For 10 films that contain oxygen, the electron affinity, ionisation energy and band gap were calculated with PBEsol+D3(BJ), using GPAW. The results are given in the table below. Before these calculations, the structures were relaxed with r2SCAN.

| crystal | crystal structure | film | electron affinity (eV) | ionisation energy (eV) | band gap (eV) |
|---|---|---|---|---|---|
| NaNO2(010) | Imm2 | 10.8 Å | 4.33 | 6.3 | 1.9 |
| SiO2(0001) | P3_221 | 5.5 Å | 4.63 | 8.3 | 3.6 |
| NaIO4(001) | I4_1/a | 11.7 Å | 5.76 | 8.2 | 2.4 |
| MgZnO2(001) | I4_1/amd | 10.6 Å | 3.10 | 4.5 | 1.4 |
| GeO2(100) | rutile | 11.1 Å | 6.18 | 8.2 | 2.0 |
| Cs2O(11-20) | R-3m | 18.6 Å | 1.38 | 2.2 | 0.8 |
| SnSiO4(100) | P-42_1m | 4.5 Å | 5.24 | 7.9 | 2.7 |
| Na2Be2O3(001) | P2_1/c | 12.3 Å | 1.55 | 4.7 | 3.1 |
| Al2O3(001) | C2/m | 10.9 Å | 3.70 | 6.6 | 2.9 |
| Li2SiO3(110) | Cmc2_1 | 14.0 Å | 1.34 | 5.7 | 4.4 |

Of all crystals listed, SiO2(0001) has the highest ionisation energy (8.3 eV), while Cs2O(11-20) has the lowest (2.2 eV). In most cases, the crystals with a larger electron affinity are also those with a higher ionisation energy. The tendency does not hold for every pair. For MgZnO2(001), the electron affinity is larger than for Li2SiO3(110) (3.10 eV and 1.34 eV), but the ionisation energy is lower (4.5 eV and 5.7 eV).